Crystals that contain magnesium compared by band gap and formation energy

We calculated the band gap and formation energy of 20 crystals that contain magnesium with PBEsol+D3, running the calculations in SIESTA 5.4.2. The table gathers the results.

| crystal | structure | band gap (eV) | formation energy (eV/atom) |
|---|---|---|---|
| MgF2 | rutile | 6.7 | -3.63 |
| KMgF3 | cubic perovskite | 7.1 | -3.62 |
| NaMgF3 | Pnma | 6.8 | -3.45 |
| NaMgF3 | Cmcm | 6.7 | -3.42 |
| BaLi2MgP2O8 | P-3 | 5.9 | -2.79 |
| BaLi2MgAs2O8 | P-3 | 3.7 | -2.14 |
| MgZn2O3 | Cm | 1.5 | -1.94 |
| Mg3Zn3SeO5 | R32 | 0.9 | -1.78 |
| SrMgO4 | I422 | 2.4 | -1.76 |
| MgZnCl4 | C2/m | 4.7 | -1.71 |
| Mg5ZnS6 | Cmmm | 1.5 | -1.55 |
| MgZnBr4 | P2/m | 3.6 | -1.51 |
| Mg5Se2S3 | R3m | 2.7 | -1.39 |
| MgZnI4 | P2/m | 2.1 | -1.21 |
| Mg3Zn3Se4O2 | R32 | 0.0 | -0.92 |
| MgZn4SeS4 | R3m | 1.9 | -0.91 |
| MgGaInSe4 | R3m | 0.1 | -0.69 |
| MgHgTeSe | Pmm2 | 0.7 | -0.56 |
| Mg6SiGeSn | Imm2 | 0.2 | -0.22 |
| Mg6SiSn2 | Immm | 0.0 | -0.18 |

Sort the rows by formation energy and the band gap mostly drops as you go, so a higher formation energy usually means a smaller band gap. MgZnBr4 and MgZn2O3 run against this tendency. MgZnBr4 has the higher formation energy of the two (-1.51 eV/atom and -1.94 eV/atom), while its band gap is larger (3.6 eV and 1.5 eV).

The highest formation energy belongs to Mg6SiSn2 (-0.18 eV/atom), the lowest to MgF2 (-3.63 eV/atom). If we take only the crystals that contain fluorine, there are 4 of them, and their mean formation energy is -3.53 eV/atom. The remaining ones come to -1.33 eV/atom.

As a rule, band gaps from PBEsol+D3 come out smaller than the measured ones.